Calculated with PET-OMat-S in UPET 0.3.1, the formation energy and Debye temperature of 12 crystals that contain scandium are collected in the table below. Unlike the other columns, the mean atomic mass comes from the formula rather than from the calculations.

| crystal | structure | mean atomic mass (u) | formation energy (eV/atom) | elastic Debye temperature (K) |
|---|---|---|---|---|
| ScAl5N6 | P3m1 | 22 | -1.45 | 791.1 |
| ScVB2 | P2_1/m | 29 | -0.52 | 826.0 |
| Sc2Al2InN5 | C2/c | 33 | -1.12 | 753.8 |
| Sc3AlInN5 | C2/m | 35 | -1.31 | 727.6 |
| Sc3Al3Ga3In2BN12 | P3 | 35 | -0.88 | 576.6 |
| ScAl3In2N6 | P31m | 37 | -0.89 | 560.7 |
| Sc3AlIn2N6 | C2/m | 40 | -1.02 | 665.1 |
| Sc3In2N5 | I4/mmm | 43 | -1.05 | 633.1 |
| YSc2In3N6 | Cm | 51 | -0.79 | 537.5 |
| Sc3InC | Pm-3m | 52 | -0.70 | 514.5 |
| Sc6TlSnB2 | Fm-3m | 61 | -0.49 | 423.2 |
| Sc2TiNbAg4 | Pmm2 | 83 | 0.02 | 263.9 |

The Debye temperature ranges from 263.9 K for Sc2TiNbAg4 to 826.0 K for ScVB2. Crystals with a higher Debye temperature mostly have a lower mean atomic mass.

The tendency does not hold for Sc3AlIn2N6 and Sc3Al3Ga3In2BN12. Of the two, Sc3AlIn2N6 has the higher Debye temperature (665.1 K against 576.6 K), while its mean atomic mass is higher: 40 u against 35 u. Averaged over the 8 crystals that contain nitrogen, the Debye temperature comes to 655.7 K. For the others the mean is 506.9 K.